**Calculated bulk modulus and effective electron mass of crystals that contain potassium**

The table below lists the bulk modulus and effective electron mass of 9 crystals that contain potassium, all calculated with PBE+D3(BJ) in SIESTA 5.4.2.

| crystal | structure | bulk modulus (GPa) | electron mass (mₑ) |
|---|---|---|---|
| KAgSiF6 | F-43m | 48.0 | 0.584 |
| KAgGeF6 | F-43m | 39.8 | 0.509 |
| KAgSnF6 | F-43m | 37.1 | 0.521 |
| K2MgH2F2 | I4/mmm | 35.0 | 0.671 |
| KPb2PCl2 | P-6m2 | 34.2 | 0.568 |
| K4AgAuP2 | C2/m | 31.2 | 0.300 |
| KSr2AsCl2 | P-6m2 | 28.8 | 0.275 |
| KSr2AsBr2 | P-6m2 | 26.9 | 0.243 |
| K4IF3 | Pm-3m | 21.6 | 0.496 |

- The bulk modulus spans the range from 21.6 GPa for K4IF3 to 48.0 GPa for KAgSiF6.
- As a loose trend, the bulk modulus is higher in those crystals whose effective electron mass is larger.
- The comparison of K2MgH2F2 with KAgGeF6 goes against the trend. With 0.671 mₑ to 0.509 mₑ, K2MgH2F2 has the larger effective electron mass, but with 35.0 GPa to 39.8 GPa, its bulk modulus is the lower of the two.

Calculations of this kind cannot tell us whether all of these crystals can actually be made, and some of them exist only on paper.